Results for point defects in crystals that contain aluminium: change in volume per atom and distance to the site's neighbours

The table below lists the change in volume per atom and distance to the site's neighbours of 14 point defects in crystals that contain aluminium, which I calculated with PET-OMAD-S in UPET.

```
crystal    crystal structure                                                                 defect  change in volume (%)  mean distance to neighbours (Å)
Al7GaN8                   Cm                                                               6.25% Si                  5.32                             2.25
AlInP2                 P-4m2                                                                 25% Ge                  2.98                             2.55
Al3CuAg                 P3m1                                             Pb-doped, cell of 45 atoms                  2.67                             3.13
AlCo               CsCl type                                                               12.5% Ru                  2.39                             2.48
Al3Rh2Ir                Cmmm                                             Sn-doped, cell of 24 atoms                  2.36                             2.64
Al2PN                   P3m1                                                                 25% Se                  1.69                             2.40
TiAl                    Pmmm                                             In-doped, cell of 24 atoms                  1.62                             2.91
Al2CuAg                  R3m                                                               11.1% Au                  0.98                             2.80
Sc3AlN4                 Cmmm                                                                6.25% C                  0.93                             2.19
Al4GaCuO8              F-43m                                             Mg-doped, cell of 28 atoms                  0.68                             2.04
AlSb                wurtzite  Sn-doped, +2.25% biaxial strain in the (0001) plane, cell of 36 atoms                  0.16                             2.64
AlInAsP                  R3m                                                               12.5% Sn                  0.10                             2.60
Al3Ni                   Pnma                                                               4.17% Ga                  0.07                             2.72
TaAl3                   Cmmm                                              W-doped, cell of 36 atoms                 −0.68                             2.81
```

If we sort the table by change in volume per atom, W-doped TaAl3 comes at one end with −0.68 % and Al7GaN8 with 6.25% Si at the other with 5.32 %. If there is a connection between change in volume per atom and distance to the site's neighbours in these crystals, the table does not show it clearly. Splitting the table into the 3 crystals that contain nitrogen and the rest, I find mean values of change in volume per atom of 2.65 % and 1.21 %.